**Calculated values of density and volume per atom for crystals that contain silicon**

The table lists the density and volume per atom of 9 crystals that contain silicon, which we calculate with PBE in VASP 6.6.1. The formula alone gives the mean atomic mass, so this column is not a calculated result.

| crystal | structure | density (g/cm³) | volume per atom (Å³) | mean atomic mass (u) |
|---|---|---|---|---|
| Al3Pd2Si | P4/mmm | 4.27 | 20.87 | 53.6 |
| SiBr | P6/mmm | 2.94 | 30.53 | 54.0 |
| Zn2SiN | P-3m1 | 5.35 | 13.42 | 43.2 |
| Si5Se | P4/mmm | 3.82 | 15.90 | 36.6 |
| SiGe5 | I4/mmm | 4.62 | 23.46 | 65.2 |
| HgSi4 | Cmmm | 5.39 | 19.27 | 62.6 |
| Al3SiNO | P2/m | 2.63 | 14.64 | 23.2 |
| Zr3Al2Si2 | P1 | 4.36 | 20.87 | 54.8 |
| Si3Ge | Cmmm | 4.05 | 16.08 | 39.2 |

- Sorting the rows by volume per atom shows that the mean atomic mass mostly grows along with it, so a larger volume per atom tends to mean a higher mean atomic mass.
- SiBr and HgSi4 go against this tendency: SiBr has the larger volume per atom (30.53 Å³ against 19.27 Å³), yet its mean atomic mass is lower, 54.0 u against 62.6 u.
- The volume per atom ranges from 13.42 Å³ for Zn2SiN to 30.53 Å³ for SiBr.

Volumes from PBE tend to be slightly larger than measured ones, which makes densities slightly too low.